**Table of densities of states near the Fermi level for crystals that contain vanadium**

We calculated the densities of states near the Fermi level of 19 crystals that contain vanadium with PBE, using FLEUR. The results are listed below. Structure relaxation was done separately, with PBEsol, before these runs. The mean atomic mass was obtained from the formula and is not an output of the runs.

| crystal | structure | mean atomic mass (u) | DOS within 0.2 eV of the Fermi level (states/eV per atom) |
|---|---|---|---|
| V4P2O | P-6m2 | 40 | 1.19 |
| V2Mn3Ga2Co | R3m | 58 | 0.47 |
| V2ZnAl | P4/mmm | 49 | 0.72 |
| SrV2As2 | P-3m1 | 68 | 0.50 |
| VAlO3 | R-3 | 25 | 0.51 |
| V2CoNiSi2 | R3m | 46 | 0.96 |
| NbVC2 | P-6m2 | 42 | 0.58 |
| TiV | WC type | 49 | 1.74 |
| V3Al2MoN2 | P3m1 | 41 | 0.71 |
| TiTa2VB4 | P2/m | 63 | 0.27 |
| HfV3Si4 | Pm | 55 | 0.75 |
| ZrV4N5 | R-3m | 37 | 0.70 |
| V3Ir | Pm-3n | 86 | 0.65 |
| TaVMoP3 | P-6 | 70 | 0.48 |
| V3Pt2Re3 | P-6m2 | 138 | 1.18 |
| HfVN2 | P-6m2 | 64 | 0.44 |
| V6GePb | P-6m2 | 73 | 1.24 |
| TiVMnCo | P4mm | 53 | 0.83 |
| HfVO4 | P4/mmm | 49 | 0.32 |

The density of states near the Fermi level is highest for TiV, at 1.74 states/eV per atom, and lowest for TiTa2VB4, at 0.27 states/eV per atom. Knowing the density of states near the Fermi level of a crystal in this table tells little about its mean atomic mass. V4P2O and V3Pt2Re3 share almost the same density of states near the Fermi level (1.19 states/eV per atom and 1.18 states/eV per atom). The mean atomic mass still differs clearly, 40 u for V4P2O against 138 u for V3Pt2Re3.